Point defects in crystals that contain silicon with their computed gap between filled and empty levels and defect formation energy

Listed are 8 point defects in crystals that contain silicon together with their gap between filled and empty levels and defect formation energy. The numbers come from calculations with PBEsol, run in VASP 6.6.1.

| crystal | crystal structure | defect | gap between filled and empty levels (eV) | defect formation energy (eV) |
|---|---|---|---|---|
| Si2GeN4 | P2_1/m | Ge-on-Si antisite (site 1 of 2), cell of 28 atoms | 3.45 | 2.5 |
| Si7Ge3 | R3m | Si vacancy (site 4 of 7), cell of 39 atoms | 0.00 | 3.0 |
| ZrSi3Ge2N8 | Pm | N vacancy (site 7 of 8), cell of 41 atoms | 0.00 | 3.6 |
| SiGe | Pmna | Si-on-Ge antisite, −3% biaxial strain in the (001) plane, cell of 32 atoms | 0.04 | -0.1 |
| TiSiN2O | Cc | O vacancy, cell of 29 atoms | 1.67 | 5.6 |
| Si3Ge2Sn | Imm2 | Si vacancy (site 3 of 3), cell of 29 atoms | 0.00 | 1.1 |
| Si3Ge | P3m1 | Si-on-Ge antisite (site 3 of 3), cell of 48 atoms | 0.19 | 0.1 |
| Si4Ge | R3m | Ge vacancy (site 1 of 2), cell of 29 atoms | 0.00 | 3.4 |

Within this table, the defect formation energy and the gap between filled and empty levels look unrelated. Defect energies are given for neutral defects, with atoms exchanged with the pure elements.